**Results for films that contain titanium: surface energy and mean nearest-neighbour distance**

The table below lists the surface energy and mean nearest-neighbour distance of 9 films that contain titanium. All values were calculated with MEAM in LAMMPS 22 Jul 2025.

```
crystal          crystal structure    film  surface energy (J/m²)  mean nearest-neighbour distance (Å)
TiCo(110)                CsCl type  10.5 Å                    2.8                                2.501
TiN(110)                 rock salt  10.3 Å                    2.5                                2.084
Ti2Ni(111)            antifluorite   6.8 Å                    2.3                                2.456
TiNi3(0001)               P6_3/mmc  18.5 Å                    2.1                                2.510
Ti3Pd5(110)                 P4/mmm   9.3 Å                    2.0                                2.656
TiAl(11-20)                WC type   7.1 Å                    1.8                                2.744
TiAl3(100)                  I4/mmm   9.7 Å                    1.5                                2.831
TiAl3Ni2(10-10)              P-3m1   4.8 Å                    1.4                                2.543
TiAl2Ni(100)                I4/mmm   6.5 Å                    1.3                                2.628
```

The surface energy mostly falls as the mean nearest-neighbour distance rises. The tendency does not hold for Ti3Pd5(110) and TiAl3Ni2(10-10). Although the mean nearest-neighbour distance is larger for Ti3Pd5(110), at 2.656 Å compared with 2.543 Å, its surface energy of 2.0 J/m² is higher than the 1.4 J/m² of TiAl3Ni2(10-10). Ti3Pd5(110) and TiAl2Ni(100) match closely in mean nearest-neighbour distance, at 2.656 Å and 2.628 Å respectively. Their surface energies, 2.0 J/m² and 1.3 J/m², do not. The mean nearest-neighbour distance ranges from 2.084 Å for TiN(110) to 2.831 Å for TiAl3(100).